For 12 crystals of the NiAs type we calculated Fermi velocity and lattice parameter c with PW91, using SIESTA 5.4.2, and collected the results in the table. Mean atomic masses are listed for reference. They follow from the formula alone.

| crystal | mean Fermi velocity (×10⁵ m/s) | mean atomic mass (u) | c (Å) |
|---|---|---|---|
| VN | 2.7 | 32.5 | 5.1688 |
| CoAs | 4.2 | 66.9 | 5.0510 |
| NiAs | 5.1 | 66.8 | 5.0792 |
| MoN | 6.8 | 55.0 | 5.6944 |
| IrSn | 7.0 | 155.5 | 5.6585 |
| AlCu | 7.5 | 45.3 | 8.2483 |
| WN | 7.9 | 98.9 | 5.8074 |
| AlAg | 8.7 | 67.4 | 8.9547 |
| PdSi | 8.9 | 67.3 | 5.7310 |
| PtSn | 9.1 | 156.9 | 5.5125 |
| LiAg | 10.5 | 57.4 | 8.8278 |
| SiGe | 11.3 | 50.4 | 5.8288 |

No crystal here exceeds the lattice parameter c of AlAg, which is 8.9547 Å, and none falls below that of CoAs, which is 5.0510 Å. Crystals with a larger lattice parameter c mostly have a higher Fermi velocity as well. An exception appears with AlCu (lattice parameter c 8.2483 Å, Fermi velocity 7.5 ×10⁵ m/s) and PtSn (lattice parameter c 5.5125 Å, Fermi velocity 9.1 ×10⁵ m/s): the crystal with the larger lattice parameter c, AlCu, has the lower Fermi velocity. Another case that does not fit is AlAg compared with SiGe. With 8.9547 Å, AlAg has a larger lattice parameter c than SiGe with 5.8288 Å, and still the Fermi velocity of AlAg (8.7 ×10⁵ m/s) is lower than that of SiGe (11.3 ×10⁵ m/s).